Calculations with PBEsol+D3(BJ), carried out in VASP 6.6.1, gave the minimum direct gap and mean nearest-neighbour distance of 9 crystals of two elements shown in the table. The mean atomic mass was not calculated but followed directly from the formula of each crystal.

| crystal | minimum direct gap (eV) | mean nearest-neighbour distance (Å) | mean atomic mass (u) |
|---|---|---|---|
| MgO (rock salt) | 4.92 | 2.0856 | 20.15 |
| RbBr (CsCl type) | 4.44 | 3.4482 | 82.69 |
| CaO (rock salt) | 3.88 | 2.3607 | 28.04 |
| GaP (zinc blende) | 2.03 | 2.3337 | 50.35 |
| CdP2 (Pna2_1) | 1.75 | 2.2707 | 58.12 |
| CdS (zinc blende) | 1.06 | 2.5038 | 72.23 |
| SnC (wurtzite) | 1.03 | 2.1688 | 65.36 |
| CdTe (zinc blende) | 0.76 | 2.7770 | 120.00 |
| GaAs (zinc blende) | 0.65 | 2.4272 | 72.32 |

The largest mean nearest-neighbour distance in the set belonged to RbBr, at 3.4482 Å, while MgO had the smallest mean nearest-neighbour distance, at 2.0856 Å. A tendency was seen for the mean atomic mass to be higher in crystals with a larger mean nearest-neighbour distance. For CaO and SnC, the relation was reversed: CaO had the larger mean nearest-neighbour distance (2.3607 Å, compared with 2.1688 Å), yet its mean atomic mass (28.04 u) was lower than that of SnC (65.36 u).